For 12 crystals that contain tin, the Debye temperature and volume per atom below were computed with LDA using SIESTA 5.4.2. Volumes from LDA are usually slightly too small, which makes densities slightly too high.

| crystal | structure | elastic Debye temperature (K) | volume per atom (Å³) |
|---|---|---|---|
| PtSn | CsCl type | 126.07 | 18.055 |
| Sn2TeSe | R-3m | 244.20 | 28.422 |
| SnSiO4 | F-43m | 312.51 | 22.390 |
| SnTe | rock salt | 234.03 | 30.808 |
| SnO2 | rutile | 473.36 | 12.187 |
| SnS | WC type | 213.31 | 23.172 |
| SnS2 | Fd-3m | 295.97 | 22.541 |
| SiSn | P6_3mc | 327.02 | 26.567 |
| BaSnSO6 | F-43m | 587.66 | 12.201 |
| GeSn | rock salt | 210.04 | 23.188 |
| HgSnS2 | R-3m | 165.27 | 21.413 |
| Si7Sn | I-42m | 503.43 | 21.433 |

The Debye temperature does not follow the volume per atom in any clear way here. Averaged over the 3 crystals that contain oxygen, the Debye temperature is 457.84 K, against 257.70 K for the remainder.